Below are 11 elemental crystals. For each, Fermi velocity and density of states near the Fermi level were calculated with PBE, using FLEUR. These calculations start from structures relaxed with another method, r2SCAN.

```
crystal,structure,mean Fermi velocity (×10⁵ m/s),DOS within 0.2 eV of the Fermi level (states/eV per atom)
Pd,fcc,2.8,2.176
Zr,bcc,4.0,1.840
Cs,bcc,5.6,1.280
Cs,fcc,5.6,1.248
Ta,bcc,5.9,1.339
Os,hcp,7.9,0.599
Sn,I4_1/amd,12.7,0.482
Si,I4_1/amd,12.8,0.353
Al,I4_1/amd,13.8,0.491
Al,fcc,14.9,0.384
Te,Pm-3m,15.8,0.564
```

Crystals with a higher Fermi velocity mostly have a lower density of states near the Fermi level. Te and Si break the trend. The Fermi velocity is higher for Te (15.8 ×10⁵ m/s) than for Si (12.8 ×10⁵ m/s). The density of states near the Fermi level is higher for Te (0.564 states/eV per atom) than for Si (0.353 states/eV per atom). Pd has the highest density of states near the Fermi level in the table, 2.176 states/eV per atom. The lowest density of states near the Fermi level belongs to Si, with 0.353 states/eV per atom.